## Mean nearest-neighbour distance and elastic constant C33 of crystals that contain selenium

The table below gathers 10 crystals that contain selenium and gives their mean nearest-neighbour distance and elastic constant C33, all calculated with Stillinger-Weber in LAMMPS.

```
crystal            mean nearest-neighbour distance (Å)  C33 (GPa)
Zn3Hg3SeS5 (P3m1)                               2.4014      127.8
Zn2Hg2SeS3 (R3m)                                2.4085      125.8
Zn4CdTe2Se3 (R3m)                               2.5192       95.5
ZnCdHgSe3 (P3m1)                                2.5338       89.1
Cd5HgSeS5 (P31m)                                2.5343      115.4
Hg8SeS7 (P3m1)                                  2.5408      103.9
Hg7Se3S4 (R3m)                                  2.5595       95.4
ZnCd3Te3Se (R3m)                                2.6217       79.6
Cd4Te2SeS (R3m)                                 2.6431       90.3
Hg8Te4Se3S (P3m1)                               2.6463       75.0
```

The elastic constant C33 and the mean nearest-neighbour distance tend to pull in opposite directions: where the elastic constant C33 is higher, the mean nearest-neighbour distance is usually smaller. Not every crystal follows suit. Although Cd5HgSeS5 exceeds Zn4CdTe2Se3 in elastic constant C33, with 115.4 GPa against 95.5 GPa, its mean nearest-neighbour distance of 2.5343 Å is larger than that of Zn4CdTe2Se3, which is 2.5192 Å. Another counterexample comes from Hg8SeS7 and ZnCdHgSe3. Although Hg8SeS7 has a higher elastic constant C33 (103.9 GPa versus 89.1 GPa), its mean nearest-neighbour distance is larger than that of ZnCdHgSe3, at 2.5408 Å against 2.5338 Å. Calculations of this kind cannot tell whether all of these crystals can actually be made, and some of them exist only on paper.